Below you find the minimum direct gap and mean nearest-neighbour distance for 11 films that contain aluminium. The numbers are calculated values. We used PBEsol in VASP.

| crystal | crystal structure | film | minimum direct gap (eV) | mean nearest-neighbour distance (Å) |
|---|---|---|---|---|
| AlInCu2O4(11-20) | R-3m | 7.7 Å | 0.3 | 1.8739 |
| Sc2AlN3(100) | Cmc2_1 | 16.0 Å | 0.9 | 1.9654 |
| Al3Ga2Sb4As(11-20) | R3m | 8.6 Å | 1.1 | 2.5893 |
| Al2PN(11-20) | P3m1 | 8.6 Å | 1.1 | 1.9793 |
| InAlN2(100) | Pna2_1 | 11.4 Å | 1.2 | 1.9101 |
| Al2SbAs(11-20) | P3m1 | 8.4 Å | 1.3 | 2.4914 |
| AlGaIn3P5(010) | Imm2 | 8.1 Å | 1.4 | 2.4198 |
| AlGaAsP(11-20) | – | 8 Å, P at the surface | 1.4 | 2.3750 |
| AlGa2AsP2(010) | Imm2 | 3.9 Å | 1.8 | 2.3095 |
| ScAl3N4(11-20) | P3m1 | 4.8 Å | 2.0 | 1.8604 |
| AlGaS3(010) | Cc | 12.8 Å | 2.1 | 2.2297 |

In this table, the minimum direct gap and the mean nearest-neighbour distance show no clear relation. The largest minimum direct gap belongs to AlGaS3(010) (2.1 eV). The smallest minimum direct gap belongs to AlInCu2O4(11-20) (0.3 eV). The mean minimum direct gap is 1.0 eV for the 3 crystals that contain indium. It is 1.5 eV for all the others.